# The band gap, electron affinity and ionisation energy of films with (001) faces from calculation

The following table reports calculated values of the band gap, electron affinity and ionisation energy for 6 films with (001) faces, obtained at the PBE+D4 level in CP2K. All crystals were first relaxed at the PBEsol level, and these structures were then used throughout.

```json
[
  {"crystal": "KF(001)", "crystal structure": "rock salt", "film": "10.6 Å", "band gap (eV)": 5.33, "electron affinity (eV)": 0.67, "ionisation energy (eV)": 6.00},
  {"crystal": "SrO(001)", "crystal structure": "rock salt", "film": "12.8 Å", "band gap (eV)": 2.67, "electron affinity (eV)": 0.86, "ionisation energy (eV)": 3.54},
  {"crystal": "CsCNO(001)", "crystal structure": "Pnma", "film": "11.2 Å", "band gap (eV)": 4.51, "electron affinity (eV)": 1.11, "ionisation energy (eV)": 5.62},
  {"crystal": "AlN(001)", "crystal structure": "rock salt", "film": "22.2 Å", "band gap (eV)": 3.53, "electron affinity (eV)": 1.24, "ionisation energy (eV)": 4.77},
  {"crystal": "Li2HIO(001)", "crystal structure": "Pnma", "film": "6.5 Å", "band gap (eV)": 4.04, "electron affinity (eV)": 1.93, "ionisation energy (eV)": 5.97},
  {"crystal": "Na2S(001)", "crystal structure": "Pnma", "film": "16.6 Å", "band gap (eV)": 1.88, "electron affinity (eV)": 2.02, "ionisation energy (eV)": 3.91}
]
```

The largest band gap in the set belongs to KF(001) (5.33 eV), and the smallest to Na2S(001) (1.88 eV). The data suggest that the ionisation energy is generally higher in crystals whose band gap is larger. A counterexample is provided by SrO(001), whose band gap is larger than that of Na2S(001) (2.67 eV against 1.88 eV) while its ionisation energy is lower (3.54 eV against 3.91 eV).